Results for crystals that contain hafnium: volume per atom, density and formation energy

The 13 crystals that contain hafnium in the table below were calculated with MACE-MPA-0 in MACE 0.3.16, and for each we give the volume per atom, density and formation energy.

| crystal | structure | volume per atom (Å³) | density (g/cm³) | formation energy (eV/atom) |
|---|---|---|---|---|
| BaSrHfSnO6 | F-43m | 14.3 | 7.16 | -2.9458 |
| SrCaHfRuO6 | I-4 | 12.9 | 6.49 | -2.7191 |
| ZrHf3O8 | P-42m | 11.4 | 9.15 | -3.6367 |
| Zr3HfSe8 | Pm | 24.0 | 6.26 | -1.2566 |
| ZrHfNb2O8 | I-42m | 11.2 | 7.22 | -3.0046 |
| HfTi4V2N7 | R3m | 9.7 | 7.00 | -1.5512 |
| ZrHfTiN3 | P-3m1 | 11.2 | 8.90 | -1.7603 |
| CsScHf2O6 | P4/mmm | 14.0 | 7.49 | -3.0292 |
| ZrHfS4 | Pc | 20.2 | 5.45 | -1.4434 |
| BaHfS3 | P3m1 | 25.6 | 5.34 | -1.5132 |
| Ba2ZrHfAg4O8 | P-1 | 18.7 | 6.12 | -2.1066 |
| HfSnS4 | Cmmm | 23.0 | 5.12 | -0.8289 |
| HfSi2PbO8 | P3 | 21.2 | 3.72 | -2.4723 |

The density is highest for ZrHf3O8 (9.15 g/cm³) and lowest for HfSi2PbO8 (3.72 g/cm³). Crystals with a higher density mostly show a smaller volume per atom, although not every pair need follow this. The trend does not hold for ZrHf3O8 and HfTi4V2N7. Although the density of ZrHf3O8 is higher (9.15 g/cm³ versus 7.00 g/cm³), its volume per atom (11.4 Å³) is larger than that of HfTi4V2N7 (9.7 Å³). ZrHf3O8 takes up more volume per atom than HfTi4V2N7, yet it is denser. The reason is the mean atomic mass, which is 63 u for ZrHf3O8 and 41 u for HfTi4V2N7.